Crystals of four elements, calculated degree of spin polarisation near the Fermi level and net spin moment per atom

The degree of spin polarisation near the Fermi level and net spin moment per atom of 7 crystals of four elements were calculated with WC, using FLEUR MaX-R8.1, and are given in the table. Relaxation of the structures was done earlier, with LDA. Mean atomic mass is not a calculated result. It follows from the formula.

```
crystal,degree of spin polarisation (%),net moment per atom (μB),mean atomic mass (u)
Cs2TlNiF6 (Fm-3m),99.98,0.100,64
La2TiMnO6 (Fm-3m),95.76,0.101,48
TaMnAlPt (F-43m),36.01,0.156,114
TaMnAlRu (F-43m),66.20,0.210,91
La2MnRuO6 (Fm-3m),25.26,0.391,53
Fe2CoNiB2 (Fmm2),26.25,0.623,42
Mn6ZnAgN2 (P4/mmm),22.97,0.974,53
```

Cs2TlNiF6 has the highest degree of spin polarisation near the Fermi level at 99.98 %. Mn6ZnAgN2 has the lowest degree of spin polarisation near the Fermi level at 22.97 %. On the whole, degree of spin polarisation near the Fermi level runs against net spin moment per atom: the larger the net spin moment per atom, the lower the degree of spin polarisation near the Fermi level, with exceptions. Compare TaMnAlRu and TaMnAlPt. TaMnAlRu has a larger net spin moment per atom (0.210 μB vs 0.156 μB), but its degree of spin polarisation near the Fermi level is higher: 66.20 % vs 36.01 %. These calculations do not show whether all of these crystals can be made. Some exist only on paper.